Computed density of states near the Fermi level and Fermi velocity across crystals that contain germanium

Below are 10 crystals that contain germanium with their density of states near the Fermi level and Fermi velocity, as calculated in GPAW 26.7.0 with revPBE. All geometries were relaxed with PBE beforehand.

| crystal | DOS within 0.2 eV of the Fermi level (states/eV per atom) | mean Fermi velocity (×10⁵ m/s) |
|---|---|---|
| NiGe (zinc blende) | 0.54 | 7.6 |
| SnGeSiC (Pmm2) | 0.37 | 7.2 |
| HfGeN2 (P4/mmm) | 0.35 | 7.0 |
| TaGaGeC (R3m) | 0.38 | 6.8 |
| GePbC2 (R3m) | 0.32 | 6.3 |
| GeSnPb2 (P3m1) | 0.59 | 6.2 |
| WSiGe (I4mm) | 0.17 | 4.8 |
| AlCoRuGe (P4mm) | 0.35 | 4.3 |
| VGaGeC (R3m) | 0.62 | 4.1 |
| Mo2GeSn (P3m1) | 0.41 | 3.5 |

In terms of density of states near the Fermi level, WSiGe sits at the low end with 0.17 states/eV per atom and VGaGeC at the high end with 0.62 states/eV per atom. The Fermi velocity and the density of states near the Fermi level show no obvious trend against each other in this set. The Fermi velocity hardly differs between GePbC2 (6.3 ×10⁵ m/s) and GeSnPb2 (6.2 ×10⁵ m/s). The density of states near the Fermi level does, though: 0.32 states/eV per atom for GePbC2, 0.59 states/eV per atom for GeSnPb2.